The table below gives the mean nearest-neighbour distance and Poisson's ratio of 9 crystals that contain tin, calculated with WC in SIESTA. Whether every one of these crystals can actually be made is not something these calculations show. Some are known only on paper.

| crystal | mean nearest-neighbour distance (Å) | Poisson's ratio |
|---|---|---|
| SiSn (zinc blende) | 2.61 | 0.240 |
| ZnCdSn2Sb4 (I-4) | 2.73 | 0.308 |
| Si2SnO6 (C2) | 1.68 | 0.277 |
| LiPdSn2 (Heusler) | 2.91 | 0.418 |
| GeSn (P-3m1) | 2.64 | 0.305 |
| AuSn (NiAs type) | 2.84 | 0.406 |
| CoNiAu2Sn4 (C2/m) | 2.60 | 0.341 |
| BaTi2SnO6 (Amm2) | 2.02 | 0.236 |
| SnO (rock salt) | 2.53 | 0.373 |

There is a general tendency for the Poisson's ratio to be higher where the mean nearest-neighbour distance is larger, although the pattern is not strict. An exception is GeSn compared with SnO: although the mean nearest-neighbour distance of GeSn is larger (2.64 Å against 2.53 Å), its Poisson's ratio is lower (0.305 against 0.373). The Poisson's ratios of SiSn and CoNiAu2Sn4, at 0.240 and 0.341, are well apart, even though their mean nearest-neighbour distances are nearly equal at 2.61 Å and 2.60 Å. In terms of Poisson's ratio, LiPdSn2 (0.418) and BaTi2SnO6 (0.236) mark the two ends of the range.